Calculated values of maximum shift of a host atom and gap between filled and empty levels are given for 16 point defects in crystals that contain oxygen. All calculations were carried out in the unnamed plane-wave code at the r2SCAN level.

```
crystal	crystal structure	defect	max. shift of a host atom (Å)	gap between filled and empty levels (eV)
InGaZnO4	R3m	Ga interstitial, cell of 29 atoms	1.28	0.00
InCu7O4	C2/m	Cu vacancy (site 2 of 4), cell of 23 atoms	0.11	0.00
ScGaCu2O4	P-3m1	Ga interstitial, cell of 33 atoms	1.70	0.00
BaSrZrTiO6	F-43m	Sr vacancy, cell of 39 atoms	0.13	0.00
MgAlInO4	R3m	Al vacancy, cell of 27 atoms	0.36	0.00
Ba4Cu2S3O3	Cm	F interstitial, cell of 37 atoms	0.31	0.00
WO3	P4/nmm	O vacancy (next to 2 W), cell of 31 atoms	0.46	0.00
MgZnSn2O6	R3	Zn vacancy, cell of 39 atoms	0.20	0.05
ThSeO	P4/nmm	O vacancy, cell of 23 atoms	0.05	0.69
Na6MgO4	P6_3mc	O vacancy (6-fold site), cell of 43 atoms	0.21	0.86
Zr2HfTiO8	I-4	Hf vacancy, cell of 47 atoms	0.24	1.01
Na2O	antifluorite	O vacancy, cell of 47 atoms	0.13	1.38
Zn2SiO4	I-42d	Si interstitial, cell of 29 atoms	1.28	1.69
MgZnO2	R3m	O vacancy (next to 3 Mg and 1 Zn), cell of 27 atoms	0.30	2.35
SrLu2O4	Cmcm	Kr interstitial, cell of 29 atoms	1.90	2.67
Si2GeO6	C2	O vacancy (site 2 of 3), cell of 35 atoms	0.42	5.42
```

No clear relation between the gap between filled and empty levels and the maximum shift of a host atom is seen in this table.